Below are refractive index, birefringence, mean nearest-neighbour distance and elastic constant C11 of 6 crystals of space group R-3m. All values were calculated with PBE+D3(BJ) in VASP.

```
crystal     long-wavelength refractive index  birefringence, extraordinary less ordinary index  mean nearest-neighbour distance (Å)  C11 (GPa)
MgAl2Se2S2                             2.330                                           −0.0799                               2.3020       97.5
ZnCl2                                  1.887                                           −0.1921                               2.4690       77.0
MgCl2                                  1.696                                           −0.0740                               2.4997       72.8
CdCl2                                  1.863                                           −0.1636                               2.6549       54.6
CdBr2                                  2.035                                           −0.1721                               2.7981       47.8
CdI2                                   2.304                                           −0.1849                               3.0007       42.6
```

Sorted by the elastic constant C11, the crystals stand in exactly the reverse order of the sort by the mean nearest-neighbour distance.